For this table we took 6 crystals that contain nitrogen and ran PBEsol+D3 calculations in GPAW 26.7.0 to get their minimum direct gap and effective electron mass. We did not relax the structures in these runs. That had been done beforehand with PBE. Mean atomic mass was taken straight from the formula rather than from the calculations.

| crystal | minimum direct gap (eV) | mean atomic mass (u) | electron mass (mₑ) |
|---|---|---|---|
| AlIn2N3 (I-4m2) | 0.4 | 50 | 0.07 |
| BaZnNF (P4/nmm) | 1.5 | 59 | 0.29 |
| Al2InN3 (P-3m1) | 2.6 | 35 | 0.35 |
| GaAlN2 (P3m1) | 2.6 | 31 | 0.23 |
| Si3Ge3N8 (Imm2) | 2.0 | 30 | 0.37 |
| AlGaInN3 (Cm) | 1.2 | 42 | 0.15 |

As a tendency rather than a strict rule, the crystals with the larger effective electron masses also had the larger minimum direct gaps. An exception we marked was Si3Ge3N8. Its effective electron mass of 0.37 mₑ was larger than the 0.23 mₑ of GaAlN2, but its minimum direct gap of 2.0 eV came out smaller than the 2.6 eV of GaAlN2.